## Results for crystals of space group Pm-3n: formation energy, density and lattice parameter a

Each row of the table is one of 12 crystals of space group Pm-3n. The columns give the formation energy, density and lattice parameter a. All entries were obtained with PET-OMat-S in UPET.

| crystal | formation energy (eV/atom) | density (g/cm³) | a (Å) |
|---|---|---|---|
| CoMo3 | 0.0602 | 9.93 | 4.8762 |
| V3Co | −0.1825 | 7.01 | 4.6471 |
| Ta3Pb | 0.2884 | 16.08 | 5.3702 |
| Ta3Ag | 0.2385 | 15.01 | 5.2414 |
| Ti3Hg | −0.0970 | 8.13 | 5.1993 |
| Mo3Ge | −0.1596 | 9.84 | 4.9550 |
| V3Pd | −0.1151 | 7.77 | 4.8038 |
| V3Ge | −0.3310 | 6.93 | 4.7638 |
| Nb3Co | −0.0311 | 8.50 | 5.0914 |
| Ti3Ag | 0.0050 | 6.16 | 5.1379 |
| Nb3Bi | 0.0558 | 10.30 | 5.3968 |
| LiTa3 | 0.3637 | 13.27 | 5.1622 |

LiTa3 has the highest formation energy of the table, 0.3637 eV/atom. V3Ge has the lowest, −0.3310 eV/atom. The table shows a tendency. A higher formation energy usually comes with a higher density. An exception appears with Ti3Ag and Mo3Ge. With 0.0050 eV/atom, Ti3Ag has the higher formation energy, while Mo3Ge has −0.1596 eV/atom. The density of Ti3Ag, 6.16 g/cm³, is lower than the 9.84 g/cm³ of Mo3Ge. Taken together, the 3 crystals that contain tantalum average 0.2969 eV/atom in formation energy. The remaining crystals average −0.0884 eV/atom.